# The minimum direct gap and ionisation energy of single layers

Collected here are the minimum direct gap and ionisation energy of 6 single layers, as obtained from LAK calculations in VASP 6.6.1. Prior to the calculations reported here, each structure was relaxed with PBEsol.

```
crystal  minimum direct gap (eV)  ionisation energy (eV)
ZnHgBr4                     2.71                    7.15
HgPSeS2                     2.31                    6.26
SnPHSe3                     1.84                    5.43
CuTe2I                      1.45                    5.16
Sn2SeS                      1.50                    4.24
GeSe                        1.13                    4.16
```

A tendency can be seen for the ionisation energy to be higher in crystals whose minimum direct gap is larger. An exception to the tendency is found in Sn2SeS and CuTe2I, where the minimum direct gap is larger for Sn2SeS (1.50 eV versus 1.45 eV) while the ionisation energy of Sn2SeS is lower (4.24 eV versus 5.16 eV). ZnHgBr4 has the largest minimum direct gap in the table, 2.71 eV, and GeSe the smallest minimum direct gap, 1.13 eV.